This data set lists the change in volume per atom, distance to the site's neighbours and maximum gap near the Fermi level of 17 point defects in crystals that contain sulfur, all calculated with PBEsol in VASP 6.6.1.

| crystal | crystal structure | defect | change in volume (%) | mean distance to neighbours (Å) | max. gap near the Fermi level (eV) |
|---|---|---|---|---|---|
| CoSbS | P2_13 | Cl-doped, cell of 24 atoms | 1.12 | 2.4458 | 0.37 |
| ZnS | R3m | 20% Au | 2.43 | 2.3965 | 0.47 |
| Cu2ZnSnS4 | I-4 | 25% Cl | 2.07 | 2.5939 | 0.91 |
| Lu2CdS4 | spinel | In-doped, cell of 28 atoms | -0.17 | 2.6328 | 1.21 |
| TaCu3S4 | P-43m | 25% Cl | 0.63 | 2.7938 | 0.62 |
| Na2Cd3S4 | P-43m | Sr-doped, cell of 36 atoms | 2.73 | 2.8086 | 1.30 |
| PtSnS | P2_13 | 25% I | 7.19 | 2.7204 | 0.29 |
| MgAl2Se2S2 | I4_1md | 25% Cl | 1.78 | 2.6657 | 1.56 |
| CdCu2SnS4 | I-42m | Pb-doped, cell of 32 atoms | 0.90 | 2.5666 | 0.47 |
| CdZnS2 | Cmc2_1 | 25% Sb, −2% biaxial strain in the (10-10) plane | 0.49 | 2.7463 | 0.38 |
| PtS | P4_2/mmc | 12.5% P | 0.07 | 2.2810 | 0.35 |
| AgGaS2 | I-42d | 25% Zn | 0.70 | 2.3480 | 0.68 |
| La2SO2 | P-3m1 | Y-doped, cell of 30 atoms | -1.36 | 2.2795 | 2.95 |
| Zn2GaCuS4 | I-42m | 25% Br | 10.72 | 2.6355 | 0.40 |
| ScZrAgS4 | Imma | O-doped, cell of 28 atoms | -1.40 | 2.3406 | 0.45 |
| Zn2CdHgS4 | P3m1 | 6.25% As, +2.4% biaxial strain in the (0001) plane | 0.62 | 2.4654 | 0.61 |
| MgPbSeS | R3m | 14.3% Cl | -0.44 | 2.9397 | 0.74 |

Comparing the maximum gap near the Fermi level with the change in volume per atom across the table, no clear pattern appears. Y-doped La2SO2 has the largest maximum gap near the Fermi level in this set, 2.95 eV, while PtSnS with 25% I has the smallest, 0.29 eV.